Crystals of space group P-62m compared by lattice parameter a and refractive index

Calculations with PBEsol, run in Quantum ESPRESSO, provide the lattice parameter a and refractive index of the 7 crystals of space group P-62m in the table below. The formula alone fixes the mean atomic mass, so this column does not depend on the calculations.

| crystal | mean atomic mass (u) | a (Å) | long-wavelength refractive index |
|---|---|---|---|
| Mg2SnF6 | 31.3 | 5.11 | 1.61 |
| Ba2H3NO6 | 32.3 | 6.92 | 1.73 |
| KO | 27.5 | 6.96 | 1.62 |
| SrCl2 | 52.8 | 7.63 | 1.84 |
| CsO | 74.5 | 7.67 | 1.84 |
| Ba2SrCl6 | 63.9 | 7.93 | 1.85 |
| BaCl2 | 69.4 | 7.99 | 1.85 |

When we move to crystals whose refractive index is higher, the lattice parameter a mostly becomes larger too. Compare Ba2H3NO6 with KO: the refractive index is 1.73 for Ba2H3NO6 and 1.62 for KO, while the lattice parameter a is 6.92 Å and 6.96 Å. So the crystal with the higher refractive index here has the smaller lattice parameter a. On average, the refractive index is 1.85 for the 3 crystals that contain chlorine and 1.70 for the rest.